Data brief on crystals of four elements: formation energy, shear modulus and bulk modulus

The table lists 10 crystals of four elements with their formation energy, shear modulus and bulk modulus. I calculated all values with MACE-MPA-0 in MACE.

```
crystal,formation energy (eV/atom),shear modulus (GPa),bulk modulus (GPa)
RbYMg4As4 (P2/m),-0.75,30.4,48.88
ZrHfTi2N4 (P2/m),-1.74,126.8,248.31
Na4TiSnO6 (C2),-2.18,52.8,83.36
NiAuSnSb (P3m1),-0.21,31.2,87.86
Ni3MoSi2Ge2 (Pm),-0.31,65.4,141.90
Ni2Pd4Ge2Sn (Pm),-0.45,39.3,142.73
ZrHf2VN4 (Pmm2),-1.59,119.5,247.93
La2ScGaO6 (P2_1/c),-3.27,74.3,158.94
Al3In2Sb4As (Imm2),-0.17,22.3,49.03
Ta4NbW3C4 (Pm),-0.41,114.3,292.92
```

Ta4NbW3C4 has the highest bulk modulus here (292.92 GPa), while RbYMg4As4 has the lowest (48.88 GPa). Where the bulk modulus is higher, the shear modulus is usually higher too. Compare NiAuSnSb with Na4TiSnO6: NiAuSnSb has the higher bulk modulus (87.86 GPa versus 83.36 GPa), but a shear modulus (31.2 GPa) that is lower than that of Na4TiSnO6 (52.8 GPa).